Crystals that contain barium: calculated bulk modulus and longitudinal speed of sound

The table lists the bulk modulus and longitudinal speed of sound of 10 crystals that contain barium. We calculate all values with PBE in VASP.

```
crystal     structure  bulk modulus (GPa)  longitudinal speed of sound (km/s)
BaZr2PbO6      P4/mmm              153.10                               6.160
Ba2SrHf3O9     P4/mmm              160.14                               6.106
Ba2ZrO4        I4/mmm              106.28                               5.561
BaCeO2F2          R3m               89.31                               4.727
BaSrF4           R-3m               58.85                               4.589
Ba4SeO3         Pm-3m               51.78                               4.156
BaZnNF         P4/nmm               70.20                               4.133
Ba4SeS3         Pm-3m               40.17                               4.030
Ba6SnPbO2       Fm-3m               35.58                               3.473
Ba2Se3S            P1               31.47                               3.251
```

- The table spans longitudinal speed of sound values between 3.251 km/s, for Ba2Se3S, and 6.160 km/s, for BaZr2PbO6.
- The bulk modulus and the longitudinal speed of sound follow a common trend: where the bulk modulus is higher, the longitudinal speed of sound is usually higher too.
- The trend does not hold for Ba2SrHf3O9 and BaZr2PbO6. Although the bulk modulus of Ba2SrHf3O9 is higher (160.14 GPa against 153.10 GPa), its longitudinal speed of sound is lower (6.106 km/s against 6.160 km/s).
- Averaged over the 3 crystals that contain selenium, the longitudinal speed of sound is 3.812 km/s. The other crystals give a mean of 4.964 km/s.